Calculated change in volume per atom and distance to the site's neighbours for phosphorus-doped crystals

Using UPET with PET-OMat-S, we computed the change in volume per atom and distance to the site's neighbours of 11 phosphorus-doped crystals. The results are listed in the table.

| crystal | crystal structure | defect | change in volume (%) | mean distance to neighbours (Å) |
|---|---|---|---|---|
| LiAsF6 | R-3 | P-doped, cell of 32 atoms | -1.7 | 1.64 |
| Al2Ga3As5 | R3m | P-doped, cell of 30 atoms | -0.9 | 2.41 |
| Si5Ge | Pmma | P-doped, cell of 48 atoms | -0.3 | 2.39 |
| GeSn | P3m1 | P-doped, cell of 24 atoms | -0.3 | 2.60 |
| Hg4SeS3 | P-43m | P-doped, cell of 32 atoms | 0.0 | 2.48 |
| Cd6Te2SeS3 | P31m | P-doped, cell of 36 atoms | 0.2 | 2.53 |
| MgCdS2 | P3m1 | P-doped, cell of 36 atoms | 0.6 | 2.47 |
| HfSiC2 | Cm | P-doped, cell of 32 atoms | 0.6 | 2.39 |
| Zn3CdSe2S2 | P3m1 | P-doped, cell of 32 atoms | 0.6 | 2.32 |
| PbTiO3 | Cmm2 | P-doped, −2.4% biaxial strain in the (110) plane, cell of 40 atoms | 2.6 | 2.37 |
| InN | wurtzite | P-doped, cell of 36 atoms | 3.0 | 2.46 |

The distance to the site's neighbours and the change in volume per atom did not appear to be related in any clear way.